Calculated change in volume per atom and distance to the site's neighbours of magnesium-doped crystals

This table covers 10 magnesium-doped crystals. For each, it gives the change in volume per atom and distance to the site's neighbours, calculated with PBE in Quantum ESPRESSO.

```
crystal     crystal structure                      defect  change in volume (%)  mean distance to neighbours (Å)
Al4GaInN6                P3m1  Mg-doped, cell of 48 atoms                   0.8                            2.062
Ga2InN3                P6_3mc  Mg-doped, cell of 36 atoms                   0.5                            2.112
TiZnGa2                P4/mmm  Mg-doped, cell of 32 atoms                   0.9                            2.823
Al2GaInO6                  R3  Mg-doped, cell of 40 atoms                  -1.1                            2.136
NaLiTa2O6                  R3  Mg-doped, cell of 40 atoms                  -1.4                            2.196
AlF3                ReO3 type  Mg-doped, cell of 32 atoms                   3.0                            1.941
AlAgO2                   R-3m  Mg-doped, cell of 28 atoms                   1.1                            2.069
Zn2Al3GaO8               R-3m  Mg-doped, cell of 28 atoms                  -0.1                            1.973
Si5Ge                    Imm2  Mg-doped, cell of 30 atoms                   1.7                            2.580
ScAlGa2N4                P3m1  Mg-doped, cell of 32 atoms                  -0.5                            2.062
```

We find no clear link between distance to the site's neighbours and change in volume per atom in these crystals. The 6 crystals that contain aluminium have a mean distance to the site's neighbours of 2.040 Å. The others have a mean of 2.428 Å.